### Crystals that contain silicon: longitudinal speed of sound, band gap and volume per atom

This table holds calculated longitudinal speed of sound, band gap and volume per atom for 6 crystals that contain silicon. The method is PBE, and the program is the unnamed code.

| crystal | longitudinal speed of sound (km/s) | band gap (eV) | volume per atom (Å³) |
|---|---|---|---|
| TiSiN2O (P2_1) | 7.83 | 2.4 | 14.38 |
| Si4SnC5 (I-4m2) | 9.72 | 1.1 | 11.53 |
| Si3GeO8 (P2/m) | 10.21 | 3.5 | 8.45 |
| ZrVSi2 (Pmmm) | 6.17 | 0.0 | 15.58 |
| Ba3SrSi8 (R32) | 4.98 | 0.0 | 25.07 |
| HfWSiGe (Pmmm) | 4.66 | 0.0 | 16.59 |

By and large, the crystals with the larger volume per atom are those with the lower longitudinal speed of sound. Compare Ba3SrSi8 with HfWSiGe. With 25.07 Å³, Ba3SrSi8 has the larger volume per atom (against 16.59 Å³), yet its longitudinal speed of sound of 4.98 km/s is higher than the 4.66 km/s of HfWSiGe. The longitudinal speed of sound is highest for Si3GeO8, at 10.21 km/s, and lowest for HfWSiGe, at 4.66 km/s. Calculated with PBE, volumes are usually a little larger than measured. Densities are correspondingly a little too low.